We calculated the formation energy, density and volume per atom of 18 crystals of space group R3m with PET-MAD-S 1.6 in UPET 0.3.1 and list the results below.

| crystal | formation energy (eV/atom) | density (g/cm³) | volume per atom (Å³) |
|---|---|---|---|
| ZrTiN2 | -1.623 | 5.122 | 13.544 |
| InTlSe2 | -0.658 | 7.275 | 27.227 |
| TaGe2Sb | 0.231 | 8.883 | 20.934 |
| Si3Ge2Sn5 | 0.121 | 4.886 | 27.970 |
| AlBP2 | -0.340 | 2.601 | 15.917 |
| CdGeP2 | -0.017 | 4.419 | 23.201 |
| Mg4CdSe2S3 | -1.419 | 3.123 | 24.661 |
| Cs3RbLi2In2I12 | -1.406 | 4.538 | 41.173 |
| Si6GePb3 | 0.342 | 5.463 | 26.222 |
| Al4As2PN | -0.586 | 3.320 | 18.928 |
| Al3Ga4N7 | -1.084 | 4.947 | 10.977 |
| In5As4N | -0.183 | 5.758 | 25.603 |
| Mg2AsF | -1.536 | 3.219 | 18.383 |
| Si2Ge3Sn2C | 0.264 | 5.027 | 21.614 |
| LiSiGe | -0.087 | 3.069 | 19.416 |
| Y2Hf3PC4 | -0.921 | 8.775 | 14.993 |
| GaIn3As4 | -0.374 | 5.479 | 27.046 |
| LaCuAsCl | -0.999 | 3.898 | 33.317 |

Across the table, the formation energy varies without evident dependence on the density. The lowest formation energy, -1.623 eV/atom, belongs to ZrTiN2, and the highest, 0.342 eV/atom, to Si6GePb3.